### Lead vacancies in crystals that contain lead: calculated outward shift of the neighbours, defect formation energy and maximum shift of a host atom

This table gives outward shift of the neighbours, defect formation energy and maximum shift of a host atom for 10 lead vacancies in crystals that contain lead. The values are not measured. They were calculated with PET-OMat-S, using UPET.

```json
[
  {"crystal": "GePb3C2", "crystal structure": "P3m1", "defect": "Pb vacancy (next to 1 C), cell of 23 atoms", "mean outward shift of neighbours (Å)": 0.033, "defect formation energy (eV)": -0.49, "max. shift of a host atom (Å)": 0.745},
  {"crystal": "CaNi4Si2Pb", "crystal structure": "P-6m2", "defect": "Pb vacancy, cell of 31 atoms", "mean outward shift of neighbours (Å)": 0.051, "defect formation energy (eV)": 1.57, "max. shift of a host atom (Å)": 0.141},
  {"crystal": "KPb2", "crystal structure": "cubic Laves", "defect": "Pb vacancy, cell of 23 atoms", "mean outward shift of neighbours (Å)": 0.109, "defect formation energy (eV)": 0.16, "max. shift of a host atom (Å)": 0.154},
  {"crystal": "Ta6GaPb", "crystal structure": "Pm-3", "defect": "Pb vacancy, cell of 31 atoms", "mean outward shift of neighbours (Å)": -0.118, "defect formation energy (eV)": 1.97, "max. shift of a host atom (Å)": 0.121},
  {"crystal": "SnPb2SeS2", "crystal structure": "P3m1", "defect": "Pb vacancy (next to 6 S), +1% biaxial strain in the (0001) plane, cell of 23 atoms", "mean outward shift of neighbours (Å)": 0.254, "defect formation energy (eV)": 1.21, "max. shift of a host atom (Å)": 0.352},
  {"crystal": "CdPbTeSe", "crystal structure": "R3m", "defect": "Pb vacancy, +3% biaxial strain in the (0001) plane, cell of 27 atoms", "mean outward shift of neighbours (Å)": 0.167, "defect formation energy (eV)": 1.56, "max. shift of a host atom (Å)": 0.246},
  {"crystal": "SiGe2Pb", "crystal structure": "P3m1", "defect": "Pb vacancy (next to 4 Ge), cell of 31 atoms", "mean outward shift of neighbours (Å)": -0.638, "defect formation energy (eV)": 0.75, "max. shift of a host atom (Å)": 0.841},
  {"crystal": "Ca3La3Pb2", "crystal structure": "R-3m", "defect": "Pb vacancy (site 2 of 2), cell of 31 atoms", "mean outward shift of neighbours (Å)": 0.066, "defect formation energy (eV)": 2.59, "max. shift of a host atom (Å)": 0.094},
  {"crystal": "Nb3Pb", "crystal structure": "Pm-3n", "defect": "Pb vacancy, cell of 31 atoms", "mean outward shift of neighbours (Å)": -0.142, "defect formation energy (eV)": 2.88, "max. shift of a host atom (Å)": 0.145},
  {"crystal": "Au2Pb", "crystal structure": "cubic Laves", "defect": "Pb vacancy, cell of 23 atoms", "mean outward shift of neighbours (Å)": -0.060, "defect formation energy (eV)": 0.59, "max. shift of a host atom (Å)": 0.262}
]
```

Among these crystals, the maximum shift of a host atom ranges from 0.094 Å for the Pb vacancy in Ca3La3Pb2 to 0.841 Å for the Pb vacancy in SiGe2Pb. In general, the maximum shift of a host atom is smaller where the defect formation energy is higher, although there are exceptions.

The tendency does not hold for the Pb vacancy in SnPb2SeS2 and the Pb vacancy in KPb2. For the Pb vacancy in SnPb2SeS2, the defect formation energy is 1.21 eV and the maximum shift of a host atom is 0.352 Å. For the Pb vacancy in KPb2, they are 0.16 eV and 0.154 Å. So the Pb vacancy in SnPb2SeS2 has the higher defect formation energy but the larger maximum shift of a host atom. A further exception is the Pb vacancy in Nb3Pb compared with the Pb vacancy in Ta6GaPb. The defect formation energy of the Pb vacancy in Nb3Pb is higher (2.88 eV versus 1.97 eV), while its maximum shift of a host atom is larger (0.145 Å versus 0.121 Å).